# Calculated volume per atom and density of crystals that contain arsenic

The table below lists volume per atom and density for 12 crystals that contain arsenic. All values were calculated at the PET-MAD-S 1.6 level with UPET 0.3.1.

\begin{tabular}{lrrr}
\hline
crystal & structure & volume per atom (Å³) & density (g/cm³) \\
\hline
TaNbMo2As4 & Pm & 17.129 & 9.28 \\
BeSiAs2 & R3m & 19.046 & 4.07 \\
AlGaBAs3 & P3m1 & 19.759 & 4.65 \\
Ga2AsP & F-43m & 21.497 & 4.74 \\
ScAlAsP & Pmn2\_1 & 22.856 & 3.23 \\
BeHgSn2As4 & I-4 & 25.202 & 6.15 \\
AlGa3Sb2As2 & Amm2 & 25.839 & 5.06 \\
Al2SbAs & R3m & 26.169 & 3.98 \\
Ga5Sb4As & I-4 & 27.583 & 5.48 \\
K2ZnCdAs2 & P-6m2 & 28.097 & 4.00 \\
AlGaIn3Sb4As & Cm & 31.043 & 5.37 \\
Rb2SnAs2 & Ibam & 37.024 & 3.94 \\
\hline
\end{tabular}

The volume per atom and the density show no consistent trend with respect to each other here. Dividing the mean atomic mass (u) by the volume per atom (Å³) and multiplying by 1.6605 gives the density in g/cm³. At the upper end of the density range is TaNbMo2As4 with 9.28 g/cm³. At the lower end is ScAlAsP with 3.23 g/cm³.

Calculations of this type do not show that all of these crystals can be made. Some have not been made and exist only on paper.